Consider the following 9 sheets that contain sulfur. Their electron affinity and minimum direct gap were calculated using GPAW at the PBE+D3(BJ) level, and the results are given in the table.

| crystal | form | electron affinity (eV) | minimum direct gap (eV) |
|---|---|---|---|
| SiSn3S8 | 2 layers | 5.34 | 1.2 |
| Zr2HfS6 | 2 layers | 5.33 | 1.2 |
| Zr2Hf2Se3S5 | 2 layers | 5.27 | 0.6 |
| Hf3TiSe7S | 2 layers | 5.23 | 0.3 |
| MnS2 | 2 layers | 5.11 | 0.6 |
| Bi2S3 | turned 180°, S over S | 5.10 | 1.1 |
| PtS2 | 4 layers | 4.93 | 1.0 |
| Sb6Te8S | single layer | 4.27 | 0.8 |
| Cu2WS4 | 3 layers | 4.22 | 1.9 |

The minimum direct gap is largest for Cu2WS4 (1.9 eV) and smallest for Hf3TiSe7S (0.3 eV). The electron affinity does not follow the minimum direct gap in any obvious way here. Averaged over the 3 crystals that contain hafnium, the minimum direct gap comes to 0.7 eV, compared with 1.1 eV for the rest.